# Crystals that contain nitrogen and their formation energy and volume per atom

The following table contains calculated formation energy and volume per atom for 10 crystals that contain nitrogen. All calculations used optB88-vdW and were run in CP2K.

| crystal | structure | formation energy (eV/atom) | volume per atom (Å³) |
|---|---|---|---|
| Ti3CN2 | C2/m | -1.7159 | 9.8 |
| TaW2N3 | R32 | -0.6997 | 10.5 |
| Hf3Ti2MoN6 | C2/m | -1.8229 | 10.7 |
| MgGeN2 | R3m | -0.5045 | 12.5 |
| YSc2N3 | Immm | -2.1457 | 12.6 |
| GaInN2 | P3m1 | -0.2148 | 14.1 |
| ZnIn4SnN6 | Cm | -0.0378 | 15.6 |
| B2SbN | P-6m2 | 1.5090 | 16.2 |
| Hf2Ti2Br3N4Cl | Pm | -1.9214 | 19.4 |
| BaCSIN | P2_1/m | -1.1354 | 26.8 |

BaCSIN shows the largest volume per atom of all entries, 26.8 Å³. At the other end of the range lies Ti3CN2, with 9.8 Å³. No clear relation between the volume per atom and the formation energy is apparent in this table. MgGeN2 (12.5 Å³) and YSc2N3 (12.6 Å³) differ little in volume per atom. Their formation energies, -0.5045 eV/atom and -2.1457 eV/atom, are however clearly distinct.